What follows are calculated lattice parameter a and density for 7 crystals with the rock-salt structure. I did the calculations in the unnamed plane-wave code at the HISS level. The column with the mean atomic mass is taken from the formula, not from the calculations.

| crystal | mean atomic mass (u) | a (Å) | density (g/cm³) |
|---|---|---|---|
| ZnS | 49 | 5.06 | 5.000 |
| NiS | 45 | 4.67 | 5.921 |
| ZrN | 53 | 4.55 | 7.397 |
| PbS | 120 | 5.95 | 7.548 |
| NiSe | 69 | 4.91 | 7.710 |
| CdO | 64 | 4.68 | 8.325 |
| HgS | 116 | 5.49 | 9.356 |

Where the lattice parameter a is larger, the mean atomic mass is mostly higher as well. ZnS and CdO don't fit the trend. Although ZnS has the larger lattice parameter a (5.06 Å versus 4.68 Å), its mean atomic mass is lower: 49 u against 64 u. I get the largest lattice parameter a for PbS (5.95 Å) and the smallest lattice parameter a for ZrN (4.55 Å).